Each row is one of 10 crystals of space group I4mm, and the columns give the mean nearest-neighbour distance and density of states near the Fermi level. The numbers are calculated, using PBE as implemented in SIESTA.

| crystal | mean nearest-neighbour distance (Å) | DOS within 0.2 eV of the Fermi level (states/eV per atom) |
|---|---|---|
| VMoSe5 | 2.36 | 0.7 |
| VMoO5 | 1.82 | 0.3 |
| HfWSe5 | 2.42 | 0.6 |
| VMoS5 | 2.22 | 0.7 |
| HfTiNbN3 | 2.15 | 0.4 |
| NbCrWSi6 | 2.55 | 0.2 |
| CoPt3Si4 | 2.42 | 0.2 |
| TiNiCu | 2.55 | 0.5 |
| BaInNi2Ge | 2.63 | 0.6 |
| CaIrSi3 | 2.53 | 0.4 |

In this table there is no clear connection between the mean nearest-neighbour distance and the density of states near the Fermi level. If you scan the mean nearest-neighbour distance column, the top value belongs to BaInNi2Ge with 2.63 Å and the bottom value to VMoO5 with 1.82 Å. NbCrWSi6 and CaIrSi3 have nearly the same mean nearest-neighbour distance, 2.55 Å and 2.53 Å, but their density of states near the Fermi level differs clearly: 0.2 states/eV per atom against 0.4 states/eV per atom.